## Gap between filled and empty levels and maximum atomic spin moment calculated for point defects in crystals that contain strontium

The table below gives gap between filled and empty levels and maximum atomic spin moment for 13 point defects in crystals that contain strontium. All values were obtained from PBEsol calculations carried out in SIESTA 5.4.2. The geometries were taken from a preceding relaxation with r2SCAN.

```
crystal      crystal structure                        defect  gap between filled and empty levels (eV)  max. spin moment of an atom (μB)
SrCaO4                      C2    La-doped, cell of 54 atoms                                       1.1                              0.51
SrTa2O6                 P4/mmm  Ta vacancy, cell of 35 atoms                                       0.9                              0.34
Sr2ZrTiO6                 I4/m  Zr vacancy, cell of 39 atoms                                       0.0                              0.63
Sr3Te2Se                 P-6m2  Se vacancy, cell of 23 atoms                                       0.3                              0.00
Sr2FeH6                  Fm-3m   H vacancy, cell of 35 atoms                                       0.6                              0.61
Ba3SrMo4O16                 P1     N-doped, cell of 48 atoms                                       0.5                              0.66
SrMg2N2                   P4mm    Si-doped, cell of 40 atoms                                       0.1                              0.48
SrTiO3        cubic perovskite     C-doped, cell of 40 atoms                                       0.0                              1.30
Sr2TaInO6                 C2/m  Sr vacancy, cell of 29 atoms                                       0.0                              0.34
Sr3P2O8                   R-3m                       12.5% F                                       0.7                              0.47
Sr3AlO4F                I4/mcm    Cd-doped, cell of 36 atoms                                       0.1                              0.20
SrWO4                   I4_1/a   W vacancy, cell of 23 atoms                                       1.7                              1.49
Sr2HfSnO6                 I4/m    In-doped, cell of 40 atoms                                       0.0                              0.09
```

The largest maximum atomic spin moment in the table belongs to the W vacancy in SrWO4 (1.49 μB), and the smallest to the Se vacancy in Sr3Te2Se (0.00 μB). For these crystals, knowing the maximum atomic spin moment says little about the gap between filled and empty levels.